Results for crystals that contain oxygen: mean nearest-neighbour distance, density and bulk modulus

We look at 9 crystals that contain oxygen in this table. The mean nearest-neighbour distance, density and bulk modulus were calculated with PBEsol+U, using VASP.

```
crystal            structure  mean nearest-neighbour distance (Å)  density (g/cm³)  bulk modulus (GPa)
TiGeO4                  Cmmm                                1.927            5.006                 229
Sr2ZnTeO6              Fm-3m                                2.105            6.341                 140
GeSnO4                  Cmmm                                1.939            6.484                 218
BaSrZnTeO6             F-43m                                2.128            6.727                 135
NiO                rock salt                                2.060            7.095                 206
Ba2ZnTeO6              Fm-3m                                2.148            7.105                 131
PbTiO3      cubic perovskite                                2.137            8.186                 186
CrPbO3      cubic perovskite                                2.084            8.948                 185
MoPbO3      cubic perovskite                                2.153            9.273                 195
```

The bulk modulus spans a range from 131 GPa for Ba2ZnTeO6 to 229 GPa for TiGeO4. Crystals with a higher bulk modulus tend to have a smaller mean nearest-neighbour distance. The tendency does not always hold. For MoPbO3 the bulk modulus is 195 GPa, for Sr2ZnTeO6 it is 140 GPa. The mean nearest-neighbour distance of MoPbO3 is 2.153 Å, which is larger than the 2.105 Å of Sr2ZnTeO6. The mean bulk modulus is 135 GPa for the 3 crystals that contain tellurium. It is 203 GPa for all the others.